The table below lists mean nearest-neighbour distance and surface energy for 18 films that contain germanium. These are calculated values, obtained with MACE-MPA-0 using MACE.

| crystal | crystal structure | film | mean nearest-neighbour distance (Å) | surface energy (J/m²) |
|---|---|---|---|---|
| TiSiGe(001) | P2/c | 8.6 Å | 2.58 | 1.5 |
| Ge2BiSbTe5(010) | Cm | 12.3 Å | 2.84 | 0.1 |
| Sc2GeTe3Se(100) | Imm2 | 8.7 Å | 2.72 | 0.2 |
| GePb2C(11-20) | R3m | 4.1 Å | 2.34 | 0.5 |
| SiGeO4(100) | Pmn2_1 | 8.4 Å | 1.77 | 2.0 |
| PdPt5Ge3(010) | Amm2 | 5.8 Å | 2.50 | 1.2 |
| W3Si5Ge(001) | C2 | 13.3 Å | 2.54 | 1.8 |
| ZrPtGe2(100) | Pmn2_1 | 8.2 Å | 2.60 | 1.2 |
| WSiGe(010) | Cmcm | 8.1 Å | 2.57 | 1.7 |
| Li2GeO3(100) | Cmc2_1 | 9.7 Å | 1.81 | 0.6 |
| Pd5PtGe3(010) | Amm2 | 17.3 Å | 2.52 | 1.2 |
| MgGeN2(010) | Pna2_1 | 13.3 Å | 1.91 | 1.8 |
| ZrAgGe(001) | I4/mmm | 7.2 Å | 2.76 | 1.4 |
| HfTiSi3Ge(100) | C2 | 8.7 Å | 2.60 | 1.6 |
| Cu3Ge(10-11) | P6_3/mmc | 12.2 Å | 2.54 | 1.1 |
| NiPdGe2(100) | Pmn2_1 | 3.5 Å | 2.44 | 1.0 |
| TaWSi2Ge2(100) | C2/m | 12.3 Å | 2.62 | 1.5 |
| CoPtSiGe(010) | Pmc2_1 | 6.0 Å | 2.29 | 1.5 |

Looking at the surface energy, the range runs from 0.1 J/m² for Ge2BiSbTe5(010) up to 2.0 J/m² for SiGeO4(100). I could not see any consistent connection between the mean nearest-neighbour distances and the surface energies in this set.